## Crystals that contain ruthenium compared by electron mean free path at 300 K, maximum zone-centre phonon frequency without LO shift and c-axis phonon-limited resistivity at 300 K

The table lists the electron mean free path at 300 K, maximum zone-centre phonon frequency without LO shift and c-axis phonon-limited resistivity at 300 K of 14 crystals that contain ruthenium. All values were calculated with PBEsol in the unnamed code.

```
crystal    structure  electron mean free path at 300 K (nm)  max. phonon at Γ, no LO shift (cm⁻¹)  c-axis phonon-limited resistivity at 300 K (μΩ cm)
TiRuWC        P6_3mc                                    2.8                                 691.4                                               53.19
TaRuWC         P-6m2                                    3.2                                 693.2                                               52.02
RuO2          rutile                                    4.4                                 715.8                                               40.61
NbPtIrRu        P4mm                                    6.7                                 229.8                                               43.38
PtRu3          P-6m2                                    6.9                                 287.7                                               16.30
RuMo            R-3m                                    4.1                                 161.2                                               19.55
Al3NiPtRu       P4mm                                   17.7                                 407.1                                               15.73
Hf2RuC      P6_3/mmc                                    3.5                                 545.4                                               25.13
Al2CuRu3       P-3m1                                    3.3                                 351.9                                               32.92
Ti3Ru2W       P4/mmm                                   10.7                                 348.5                                               12.51
RhRu3          P-6m2                                    7.4                                 270.9                                               10.46
NbRuMoC        P-6m2                                    2.9                                 670.2                                               53.84
Al3CoNiRu       P4mm                                   21.2                                 393.2                                               10.93
AgRu3         I4/mmm                                    2.7                                 230.5                                               55.59
```

AgRu3 has the highest c-axis phonon-limited resistivity at 300 K, 55.59 μΩ cm. RhRu3 has the lowest c-axis phonon-limited resistivity at 300 K, 10.46 μΩ cm. A trend links the two properties. When the c-axis phonon-limited resistivity at 300 K is higher, the electron mean free path at 300 K is usually shorter. NbPtIrRu and Hf2RuC go against this trend. The c-axis phonon-limited resistivity at 300 K of NbPtIrRu is higher (43.38 μΩ cm against 25.13 μΩ cm). Yet its electron mean free path at 300 K is longer: 6.7 nm against 3.5 nm. The 4 crystals that contain carbon have a mean c-axis phonon-limited resistivity at 300 K of 46.05 μΩ cm. The others have a mean of 25.80 μΩ cm.